Crystals of space group Cm: band gap and formation energy

We look at the band gap and formation energy of 8 crystals of space group Cm. The numbers are calculated, not measured. The method is PBE, and the program is GPAW 26.7.0. The mean atomic mass follows from the formula, not from the calculations.

```
crystal       band gap (eV)  formation energy (eV/atom)  mean atomic mass (u)
Si3C2                 0.000                       0.440                    22
AlGa3O6               2.151                      -2.069                    33
NaZrTiBiO6            3.103                      -2.446                    47
AlGaB4As6             0.316                       0.018                    49
Si6Ge3Sn2C            0.000                       0.265                    53
Nb4AsP3               0.000                      -0.956                    67
LaLuTa2S8             0.470                      -1.268                    78
Ga3In2Sb2As3          0.000                      -0.230                    91
```

Split the table into two groups. The 3 crystals that contain arsenic average 0.105 eV in band gap. The rest average 1.145 eV. A higher formation energy usually means a smaller band gap in this table. The link is a tendency, not an exact one. One exception is AlGaB4As6 against Nb4AsP3. AlGaB4As6 has the higher formation energy (0.018 eV/atom against -0.956 eV/atom). Yet its band gap is larger: 0.316 eV against 0.000 eV.